## Crystals of two elements compared by degree of spin polarisation near the Fermi level, maximum atomic spin moment and density of states near the Fermi level

Values of degree of spin polarisation near the Fermi level, maximum atomic spin moment and density of states near the Fermi level were computed with PBE in VASP 6.6.1 for 13 crystals of two elements. They are listed below.

| crystal | degree of spin polarisation (%) | max. spin moment of an atom (μB) | DOS within 0.2 eV of the Fermi level (states/eV per atom) |
|---|---|---|---|
| Ce3Al (P6_3/mmc) | 32.39 | 0.44 | 3.35 |
| Ni3Rh5 (Cmm2) | 1.73 | 0.43 | 1.73 |
| Ni4N (R-3m) | 52.93 | 0.66 | 1.36 |
| Co3Ag (I4/mmm) | 77.52 | 1.78 | 1.34 |
| Ru3Si (Fm-3m) | 9.34 | 1.05 | 1.31 |
| In2Co3 (R-3m) | 61.63 | 1.32 | 1.16 |
| Fe5Mo3 (Im-3m) | 41.65 | 2.41 | 1.11 |
| FeCo7 (P4/mmm) | 70.23 | 2.55 | 1.08 |
| Co9Rh (Amm2) | 64.11 | 1.71 | 0.91 |
| Fe5Pt (P4/mmm) | 45.31 | 2.83 | 0.88 |
| Fe3Ni2 (I4/mmm) | 35.93 | 2.64 | 0.65 |
| MnSe (rock salt) | 4.96 | 4.19 | 0.51 |
| MnAu4 (I4/m) | 9.65 | 3.98 | 0.33 |

With 3.35 states/eV per atom, Ce3Al has the highest density of states near the Fermi level in the table, while MnAu4 has the lowest, 0.33 states/eV per atom. For most crystals in the table, a larger maximum atomic spin moment corresponds to a lower density of states near the Fermi level. Co3Ag has a larger maximum atomic spin moment than In2Co3 (1.78 μB against 1.32 μB), but its density of states near the Fermi level is higher (1.34 states/eV per atom against 1.16 states/eV per atom).